The values below are calculated with PBEsol in VASP 6.6.1 and cover the band gap, refractive index, density and mean nearest-neighbour distance of 6 crystals of space group P3.

```
crystal       band gap (eV)  long-wavelength refractive index  density (g/cm³)  mean nearest-neighbour distance (Å)
CsRbNa2Be2F8           6.29                               1.4             3.02                                 1.85
K3NaTeSeO6             3.84                               1.7             3.47                                 2.08
HfTi2GeO8              3.56                               1.7             2.69                                 1.79
KNaTeO3                3.44                               1.8             3.80                                 2.11
Na6SO5                 1.36                               1.7             2.48                                 1.95
Na3S2O                 1.10                               1.9             2.17                                 2.08
```

The mean nearest-neighbour distance mostly increases along with the refractive index: a higher refractive index usually comes with a larger mean nearest-neighbour distance. HfTi2GeO8 departs from this trend: its refractive index is higher than that of CsRbNa2Be2F8 (1.7 against 1.4), yet its mean nearest-neighbour distance is smaller (1.79 Å against 1.85 Å). The mean nearest-neighbour distance ranges from 1.79 Å for HfTi2GeO8 to 2.11 Å for KNaTeO3.